**Crystals that contain magnesium: minimum direct gaps**

For 9 crystals that contain magnesium, the minimum direct gaps given below were calculated with r2SCAN using VASP. All structures are those obtained by prior relaxation with PBEsol. Mean atomic mass is fixed by the formula and needs no calculation.

| crystal | minimum direct gap (eV) | mean atomic mass (u) |
|---|---|---|
| Mg2Cd4HgSe7 (R3m) | 0.8 | 89.4 |
| MgIn2GeN4 (I-4) | 1.3 | 47.8 |
| MgCd2Se3 (P3m1) | 1.6 | 81.0 |
| MgAlSe2I (P2/m) | 2.0 | 67.2 |
| Mg3Ti2O7 (Cmc2_1) | 3.4 | 23.4 |
| LaMgScO4 (I4mm) | 3.4 | 38.9 |
| Mg4Ga2O7 (P6_3/mmc) | 3.4 | 26.8 |
| MgSiO3 (C2/m) | 5.5 | 20.1 |
| LiMgF3 (cubic perovskite) | 7.3 | 17.6 |

Of the crystals listed, LiMgF3 has the largest minimum direct gap (7.3 eV) and Mg2Cd4HgSe7 the smallest minimum direct gap (0.8 eV). In most cases the mean atomic mass is lower where the minimum direct gap is larger.

The tendency does not hold for MgCd2Se3 and MgIn2GeN4: the minimum direct gap of MgCd2Se3 is larger (1.6 eV against 1.3 eV), while its mean atomic mass is higher (81.0 u against 47.8 u). Averaged over the 3 crystals that contain selenium, the minimum direct gap is 1.5 eV, compared with 4.0 eV for the rest.